Data for point defects in crystals that contain arsenic: outward shift of the neighbours, maximum shift of a host atom and density of states near the Fermi level

The table below lists the outward shift of the neighbours, maximum shift of a host atom and density of states near the Fermi level of 7 point defects in crystals that contain arsenic, as I calculated them with PBE in CP2K 2026.2.

| crystal | crystal structure | defect | mean outward shift of neighbours (Å) | max. shift of a host atom (Å) | DOS within 0.4 eV of the Fermi level (states/eV per atom) |
|---|---|---|---|---|---|
| Li2Mg3As2S | P4/mmm | As vacancy, cell of 31 atoms | 0.17 | 0.432 | 0.157 |
| Sn4As3 | R-3m | As vacancy (site 1 of 2), cell of 27 atoms | -0.10 | 0.171 | 0.354 |
| Sn4As3P | Pm-3m | As-on-Sn antisite (next to 6 As), cell of 32 atoms | -0.08 | 0.171 | 0.373 |
| LaSb2As3 | P-6m2 | Sb vacancy, cell of 23 atoms | 0.09 | 0.224 | 0.428 |
| CoNiSi2As2 | R3m | Si vacancy (next to 6 As, 3 Co and 1 Ni), cell of 23 atoms | 0.00 | 0.138 | 0.493 |
| NiAs | NiAs type | Ni-on-As antisite, cell of 32 atoms | 0.02 | 0.086 | 0.693 |
| FeSiAs | half-Heusler | Si vacancy, cell of 23 atoms | 0.07 | 0.071 | 0.869 |

In most pairs of crystals, the one with the higher density of states near the Fermi level has the smaller maximum shift of a host atom. I note the Sb vacancy in LaSb2As3 and the As vacancy in Sn4As3 as one departure from the rule. The density of states near the Fermi level of the Sb vacancy in LaSb2As3 (0.428 states/eV per atom) is higher than that of the As vacancy in Sn4As3 (0.354 states/eV per atom), and still its maximum shift of a host atom, 0.224 Å, is larger than 0.171 Å. Of the crystals listed, the As vacancy in Li2Mg3As2S has the largest maximum shift of a host atom (0.432 Å) and the Si vacancy in FeSiAs the smallest maximum shift of a host atom (0.071 Å).